Computed ionisation energy, minimum direct gap and electron affinity for films with (100) faces

This table lists 11 films with (100) faces. For each one it gives the ionisation energy, minimum direct gap and electron affinity. All values were calculated with revTPSS in VASP. One thing to know: the crystal structures came from an earlier relaxation with PBE.

```
crystal	crystal structure	film	ionisation energy (eV)	minimum direct gap (eV)	electron affinity (eV)
TiSiO4(100)	Cmmm	9.5 Å	7.50	0.8	6.748
SiO2(100)	P4_12_12	12.7 Å	7.28	2.5	4.790
CsAuBr3(100)	I4/mmm	7.9 Å	6.47	1.5	4.941
BaSrZrHfO6(100)	I-4	11.7 Å	5.76	3.8	2.022
ZrO2(100)	P4_2/nmc	16.3 Å	5.64	3.6	2.103
GeSe2(100)	Fdd2	12.7 Å	5.49	1.3	4.223
Cd3TeSeS(100)	Imm2	8.9 Å	5.48	1.3	4.161
Al5AsP4(100)	I-4	17.6 Å	5.18	1.1	4.571
HfO2(100)	P4_2/nmc	9.0 Å	5.00	3.4	1.722
Al2SbAs(100)	P-4m2	14.8 Å	4.95	1.1	4.422
NaBiS2(100)	Fdd2	8.1 Å	4.89	2.0	2.997
```

Now compare the electron affinity with the minimum direct gap. A larger electron affinity mostly comes with a smaller minimum direct gap. The trend isn't perfect. Compare SiO2(100) with Cd3TeSeS(100). Electron affinity: 4.790 eV and 4.161 eV. Minimum direct gap: 2.5 eV and 1.3 eV. So SiO2(100) has the larger electron affinity, but its minimum direct gap is larger. Another exception is CsAuBr3(100) and Al2SbAs(100). Of the two, CsAuBr3(100) has the larger electron affinity, 4.941 eV to 4.422 eV. Yet the minimum direct gap of CsAuBr3(100) is larger, 1.5 eV to 1.1 eV. The electron affinity runs from 1.722 eV for HfO2(100) up to 6.748 eV for TiSiO4(100).